### Crystals of space group I-4: density, band gap and mean nearest-neighbour distance

This entry collects the density, band gap and mean nearest-neighbour distance of 14 crystals of space group I-4. The values are results of r2SCAN calculations performed with VASP 6.6.1. The mean atomic mass given in the table is determined by the composition alone and does not derive from the calculations.

```
crystal      mean atomic mass (u)  density (g/cm³)  band gap (eV)  mean nearest-neighbour distance (Å)
In2CdTe4                   121.78             5.56          1.333                                2.822
In2CdSe4                    93.99             5.31          1.447                                2.616
CdAg2SnSe4                  95.34             5.64          0.318                                2.597
In2CdS4                     67.18             4.26          2.020                                2.489
AlCdCuHgSe4                 89.93             5.94          0.437                                2.474
CdCu2SnSe4                  84.26             5.69          0.000                                2.467
CuAgHgGeSe4                 95.06             6.36          0.000                                2.467
Na2SrSiS4                   36.24             2.42          3.082                                2.417
ZnBePb2As4                  98.56             6.55          0.000                                2.412
Si9Pb                       46.00             3.54          0.664                                2.383
BaSrZrSnO6                  53.09             6.26          4.753                                2.203
Be2SiGeP4                   30.33             2.95          1.103                                2.201
SrCaGaSbO6                  41.52             5.79          2.561                                2.083
Zr2HfTiO8                   44.73             6.76          3.864                                1.973
```

Taken as a whole, the table shows a larger mean nearest-neighbour distance for crystals whose mean atomic mass is higher. The tendency does not hold for ZnBePb2As4 and In2CdS4. With a mean atomic mass of 98.56 u, ZnBePb2As4 lies above In2CdS4 at 67.18 u, yet the mean nearest-neighbour distance of ZnBePb2As4 is smaller, with 2.412 Å against 2.489 Å.